The following table presents calculated values of the mean nearest-neighbour distance, minimum direct gap and surface energy for 7 films that contain gallium. The calculations were performed in VASP with PBEsol.

```
crystal         crystal structure    film  mean nearest-neighbour distance (Å)  minimum direct gap (eV)  surface energy (J/m²)
GaInAs2(11-20)               P3m1   4.1 Å                                2.449                      1.7                    0.4
Ga3Sb2As(010)                Imm2  12.7 Å                                2.516                      0.4                    0.6
Ga2In3P5(100)               I-4m2   4.0 Å                                2.388                      1.3                    0.6
Ga5Sb4As(100)                 I-4   9.5 Å                                2.611                      0.9                    0.7
GaP(10-10)               wurtzite  13.3 Å                                2.321                      1.4                    0.8
Al3Ga2P5(010)                  Cm   3.9 Å                                2.288                      2.1                    0.8
Ga3AsP2(010)                   Cm  17.5 Å                                2.360                      1.2                    0.8
```

Of the crystals in the table, Al3Ga2P5(010) has the largest minimum direct gap (2.1 eV) and Ga3Sb2As(010) the smallest (0.4 eV). The minimum direct gap and the mean nearest-neighbour distance tend to move in opposite directions: crystals with a larger minimum direct gap mostly show a smaller mean nearest-neighbour distance. The tendency does not hold for GaInAs2(11-20) and Ga3AsP2(010). The minimum direct gap is 1.7 eV for GaInAs2(11-20) and 1.2 eV for Ga3AsP2(010), but the mean nearest-neighbour distance of GaInAs2(11-20), 2.449 Å, is larger than the 2.360 Å of Ga3AsP2(010). A mean minimum direct gap of 1.1 eV is found for the 4 crystals that contain arsenic, compared with 1.6 eV for the rest of the table.